Work function and mean nearest-neighbour distance of films that contain tantalum

This page collects calculated work function and mean nearest-neighbour distance for 16 films that contain tantalum. The calculations were carried out in GPAW 26.7.0 at the PBE level.

```
crystal             crystal structure                     film  work function (eV)  mean nearest-neighbour distance (Å)
Hf2TaNbC4(010)                   C2/m                    6.4 Å               3.696                               2.1223
TiTaB2(10-10)                    R-3m                    4.7 Å               3.716                               2.2002
Ta2C(10-10)                 CdI2 type                    8.1 Å               3.725                               2.1523
TaAl8In4(001)                       –   8 Å, In at the surface               3.858                               2.7762
TaNb3O8(010)                     Cmmm                    7.0 Å               3.936                               1.9491
TaNbC2(100)                      C2/m                    6.3 Å               4.006                               2.1336
TaNb2C3(10-10)                  P-3m1                   11.0 Å               4.059                               2.1266
Ta5Nb5Si3C2(11-20)                  –    8 Å, C at the surface               4.122                               2.2599
TaNbN2(100)                      Amm2                   10.3 Å               4.204                               2.1674
Ta2V3Si(10-10)               P6_3/mmc                    8.6 Å               4.307                               2.5390
TaWSi4(100)                      C2/m                    8.0 Å               4.318                               2.5797
TaW2Si6(001)                     Fmmm                   13.8 Å               4.378                               2.5851
TaMo5(010)                       Cmmm                   13.5 Å               4.474                               2.7075
Ta2Al3Pd3(100)                      –   8 Å, Pd at the surface               4.523                               2.6527
Ta3Nb(010)                       Cmmm                    4.7 Å               4.529                               2.7078
Ta3Nb2W5(010)                       –  12 Å, Nb at the surface               4.613                               2.7578
```

Among the listed crystals, the mean nearest-neighbour distance is largest for TaAl8In4(001), at 2.7762 Å, and smallest for TaNb3O8(010), at 1.9491 Å. Crystals with a larger work function tend to have a larger mean nearest-neighbour distance as well. An exception is found for Ta2V3Si(10-10) and TaAl8In4(001): the work function of Ta2V3Si(10-10) is larger (4.307 eV against 3.858 eV), yet its mean nearest-neighbour distance is smaller (2.5390 Å against 2.7762 Å). For TaNb2C3(10-10) and TiTaB2(10-10), too, the tendency does not hold. The work function of TaNb2C3(10-10) is larger (4.059 eV against 3.716 eV), but a mean nearest-neighbour distance of 2.1266 Å is calculated for TaNb2C3(10-10), which is smaller than the 2.2002 Å obtained for TiTaB2(10-10).